Table of sheets that contain selenium with their mean nearest-neighbour distance and layer spacing

Here we compare 10 sheets that contain selenium by their mean nearest-neighbour distance and layer spacing. All values come from calculations with MACE-MPA-0+D3(BJ) in MACE 0.3.16.

| crystal | form | mean nearest-neighbour distance (Å) | layer spacing (Å) |
|---|---|---|---|
| BiSbSe3 | 2 layers | 2.864 | 9.4418 |
| Al2GaInTeSe3 | 2 layers | 2.504 | 8.2314 |
| Ga2SeS | 4 layers | 2.407 | 8.0009 |
| ZrSe2 | 2 layers | 2.693 | 6.0605 |
| HfSe2 | 2 layers | 2.671 | 6.0755 |
| Al2SeS | 3 layers | 2.383 | 8.1875 |
| SiSeS | 3 layers | 2.356 | 5.9992 |
| BiSb3Te4Se2 | 2 layers | 2.985 | 9.8864 |
| InBiSe3 | 3 layers | 2.799 | 9.4047 |
| GaSe | turned 180°, Se over Ga | 2.457 | 8.1354 |

The mean nearest-neighbour distance ranges from 2.356 Å for SiSeS to 2.985 Å for BiSb3Te4Se2. In most cases, a crystal with a larger mean nearest-neighbour distance also shows a larger layer spacing. Compare ZrSe2 with Al2SeS: the mean nearest-neighbour distance is 2.693 Å for ZrSe2 and 2.383 Å for Al2SeS, while the layer spacing is 6.0605 Å and 8.1875 Å. So the crystal with the larger mean nearest-neighbour distance here has the smaller layer spacing.